The change in volume per atom and distance to the site's neighbours of 8 antimony-doped crystals are tabulated below. I obtained them from calculations with SevenNet-l3i5, carried out in SevenNet 0.13.0.

| crystal | crystal structure | defect | change in volume (%) | mean distance to neighbours (Å) |
|---|---|---|---|---|
| Pb2TeSe | C2/m | Sb-doped, cell of 36 atoms | 0.13 | 3.10 |
| Nb5Si3 | P6_3/mcm | Sb-doped, cell of 32 atoms | 2.01 | 2.89 |
| Mg2Cd2Te3Se | R3m | Sb-doped, cell of 32 atoms | 0.23 | 2.78 |
| SiGe2Sn | I-42d | Sb-doped, cell of 32 atoms | 1.52 | 2.72 |
| SiGe | Pmma | Sb-doped, cell of 32 atoms | 1.83 | 2.62 |
| Si2Ge | P-3m1 | Sb-doped, cell of 24 atoms | 1.81 | 2.61 |
| CoNi3Si8 | Pm-3m | Sb-doped, cell of 24 atoms | 3.90 | 2.45 |
| NbSiC2 | P3m1 | Sb-doped, cell of 36 atoms | 2.03 | 2.14 |

Sorting the table by distance to the site's neighbours puts most crystals in roughly the reverse order by change in volume per atom, so a larger distance to the site's neighbours usually means a smaller change in volume per atom. I find that Sb-doped Nb5Si3 and Sb-doped SiGe2Sn break the tendency. Sb-doped Nb5Si3 has the larger distance to the site's neighbours (2.89 Å to 2.72 Å), while its change in volume per atom, 2.01 %, is larger than that of Sb-doped SiGe2Sn, 1.52 %. The change in volume per atom ranges from 0.13 % for Sb-doped Pb2TeSe to 3.90 % for Sb-doped CoNi3Si8.